**Calculated Young's modulus, Poisson's ratio, Debye temperature and mean nearest-neighbour distance of crystals of space group Pm**

The table lists the Young's modulus, Poisson's ratio, Debye temperature and mean nearest-neighbour distance of 7 crystals of space group Pm, calculated with PET-OMAD-S in UPET.

```
crystal      Young's modulus (GPa)  Poisson's ratio  elastic Debye temperature (K)  mean nearest-neighbour distance (Å)
Li6MoSiO8                       91            0.260                            534                                 1.78
Zr7HfC2N6                      353            0.247                            607                                 2.27
Si5Ge6Sn                        98            0.268                            353                                 2.41
Al8Sb3As2P3                     86            0.278                            354                                 2.44
ScNbVMo                        104            0.371                            303                                 2.64
La3Lu4ScS12                     47            0.364                            207                                 2.64
Mg3CdTe4                        32            0.355                            171                                 2.79
```

At the upper end of the range of mean nearest-neighbour distance lies Mg3CdTe4 with 2.79 Å. At the lower end lies Li6MoSiO8 with 1.78 Å. For most crystals in the table, a larger mean nearest-neighbour distance is accompanied by a lower Debye temperature. Against this tendency, the Debye temperature of Zr7HfC2N6 (607 K) is higher than that of Li6MoSiO8 (534 K), even though the mean nearest-neighbour distance of Zr7HfC2N6 (2.27 Å) is larger than that of Li6MoSiO8 (1.78 Å).